### Table of c-axis product of resistivity and mean free path and basal-plane Drude plasma energy for crystals of two elements

For 6 crystals of two elements, the c-axis product of resistivity and mean free path and basal-plane Drude plasma energy were calculated with LDA in FLEUR and collected in the table below. Relaxed structures were taken from prior r2SCAN calculations.

\begin{tabular}{lrrr}
\hline
crystal & structure & c-axis product of resistivity and mean free path (×10⁻¹⁶ Ω m²) & basal-plane Drude plasma energy (eV) \\
\hline
TaPt & P4/mmm & 9.208 & 6.67 \\
AuPd & R-3m & 12.865 & 6.07 \\
RhW & P4/mmm & 8.455 & 7.40 \\
TaAu & P4/mmm & 14.423 & 7.52 \\
PtIr & R-3m & 3.884 & 8.21 \\
RhIr & R-3m & 3.820 & 9.87 \\
\hline
\end{tabular}

- The c-axis product of resistivity and mean free path ranged from 3.820 ×10⁻¹⁶ Ω m² for RhIr to 14.423 ×10⁻¹⁶ Ω m² for TaAu.
- In most pairs of crystals, the one with the higher basal-plane Drude plasma energy had the smaller c-axis product of resistivity and mean free path.
- Not every pair followed it. TaAu had a higher basal-plane Drude plasma energy than TaPt (7.52 eV against 6.67 eV), but a c-axis product of resistivity and mean free path of 14.423 ×10⁻¹⁶ Ω m², which was larger than the 9.208 ×10⁻¹⁶ Ω m² of TaPt.
- RhW and TaAu had nearly the same basal-plane Drude plasma energy (7.40 eV and 7.52 eV) but clearly different c-axis products of resistivity and mean free path (8.455 ×10⁻¹⁶ Ω m² and 14.423 ×10⁻¹⁶ Ω m²).